### Results for films that contain phosphorus: minimum direct gap and electron affinity

Below are calculated values of minimum direct gap and electron affinity for 10 films that contain phosphorus. All calculations used PBEsol in SIESTA 5.4.2. The crystal structures were relaxed beforehand with a different method, PBE.

| crystal | crystal structure | film | minimum direct gap (eV) | electron affinity (eV) |
|---|---|---|---|---|
| GaInP2(11-20) | P3m1 | 6.1 Å | 1.4 | 4.4 |
| Al3InSb2P2(010) | Cm | 8.4 Å | 1.3 | 4.0 |
| Ga3SbAsP(11-20) | P3m1 | 8.2 Å | 1.2 | 3.8 |
| Al5SbAsP3(100) | – | 8 Å, Sb at the surface | 1.2 | 4.1 |
| In5SbAsP3(11-20) | R3m | 8.7 Å | 1.0 | 3.9 |
| Al5P3N2(11-20) | R3m | 5.4 Å | 0.6 | 4.6 |
| InBPN(11-20) | R3m | 6.8 Å | 0.6 | 4.3 |
| In4P3N(11-20) | R3m | 10.2 Å | 0.6 | 4.5 |
| Al2In3As4P(11-20) | R3m | 6.3 Å | 0.6 | 4.6 |
| AlGa5P6(010) | Cm | 5.8 Å | 0.5 | 5.0 |

The minimum direct gap ranges from 0.5 eV for AlGa5P6(010) to 1.4 eV for GaInP2(11-20). The electron affinity and the minimum direct gap tend to move in opposite directions. Where the electron affinity is larger, the minimum direct gap is mostly smaller. GaInP2(11-20) departs from the tendency relative to In5SbAsP3(11-20): a larger electron affinity (4.4 eV against 3.9 eV) with a larger minimum direct gap (1.4 eV against 1.0 eV).